## Silver-doped crystals: substitution energy, distance to the site's neighbours, gap between filled and empty levels and change in volume per atom

Here are 9 silver-doped crystals. The substitution energy, distance to the site's neighbours, gap between filled and empty levels and change in volume per atom in each row come from r2SCAN+D3(BJ)-ATM calculations run in the unnamed plane-wave code.

| crystal | crystal structure | defect | substitution energy (eV) | mean distance to neighbours (Å) | gap between filled and empty levels (eV) | change in volume (%) |
|---|---|---|---|---|---|---|
| Ta2O5 | C2/c | Ag-doped, cell of 28 atoms | 13.795 | 2.006 | 0.70 | -0.862 |
| ScVO4 | I4_1/a | Ag-doped, cell of 24 atoms | 11.954 | 1.963 | 1.09 | 0.466 |
| TiZnO3 | R-3 | Ag-doped, cell of 40 atoms | 4.040 | 2.229 | 0.00 | 1.696 |
| LiCl | rock salt | Ag-doped, cell of 54 atoms | 3.200 | 2.672 | 5.19 | 1.572 |
| ZnS | zinc blende | Ag-doped, cell of 54 atoms | 2.726 | 2.459 | 0.00 | 0.563 |
| MgSiP2 | I-42d | Ag-doped, cell of 40 atoms | 2.280 | 2.499 | 0.00 | -0.518 |
| Cu2ZnSnS4 | I-4 | Ag-doped, cell of 32 atoms | 1.891 | 2.447 | 0.00 | -0.718 |
| CdSe | rock salt | Ag-doped, cell of 32 atoms | 1.516 | 2.841 | 0.00 | -0.512 |
| InCuTe2 | I-42d | Ag-doped, cell of 32 atoms | 0.066 | 2.748 | 0.47 | 1.454 |

The distance to the site's neighbours ranges from 1.963 Å for Ag-doped ScVO4 up to 2.841 Å for Ag-doped CdSe. Crystals with a larger distance to the site's neighbours mostly have a lower substitution energy.

Ag-doped LiCl and Ag-doped Cu2ZnSnS4 go against this. Ag-doped LiCl has the larger distance to the site's neighbours, 2.672 Å to 2.447 Å, while its substitution energy of 3.200 eV is higher than the 1.891 eV of Ag-doped Cu2ZnSnS4. The 3 crystals that contain oxygen have a mean distance to the site's neighbours of 2.066 Å. The others average 2.611 Å. All defects here are neutral. Their energies assume atoms are exchanged with the pure elements.